**Calculated elastic constant C12, effective electron mass, minimum optical phonon frequency and band gap for crystals of space group R3m**

This entry collects elastic constant C12, effective electron mass, minimum optical phonon frequency and band gap for 9 crystals of space group R3m. None of the values is measured: I calculated all of them in CP2K with PBEsol.

| crystal | C12 (GPa) | electron mass (mₑ) | min. optical phonon at Γ (cm⁻¹) | band gap (eV) |
|---|---|---|---|---|
| Al2CS | 64.5 | 0.31 | 146 | 0.778 |
| GaBAsP | 47.4 | 0.30 | 106 | 0.586 |
| ZnCd4Te5 | 32.5 | 0.05 | 23 | 0.486 |
| Ge4SnTe2S3 | 26.1 | 0.16 | 39 | 0.297 |
| GePbTeS | 25.6 | 0.14 | 61 | 0.428 |
| SrSnPCl | 17.3 | 0.22 | 79 | 1.212 |
| BaSnPCl | 16.8 | 0.34 | 71 | 1.154 |
| KPO3 | 11.1 | 0.63 | 117 | 3.005 |
| RbBrO3 | 10.4 | 0.73 | 83 | 3.482 |

I find the highest elastic constant C12 for Al2CS and the lowest for RbBrO3, at 64.5 GPa and 10.4 GPa respectively. A larger band gap mostly goes with a lower elastic constant C12 in this table. The elastic constant C12 of Al2CS is higher than that of Ge4SnTe2S3 (64.5 GPa against 26.1 GPa), even though Al2CS has the larger band gap (0.778 eV against 0.297 eV). Taking only the 3 crystals that contain sulfur, I get a mean elastic constant C12 of 38.7 GPa. For the rest the mean is 22.6 GPa.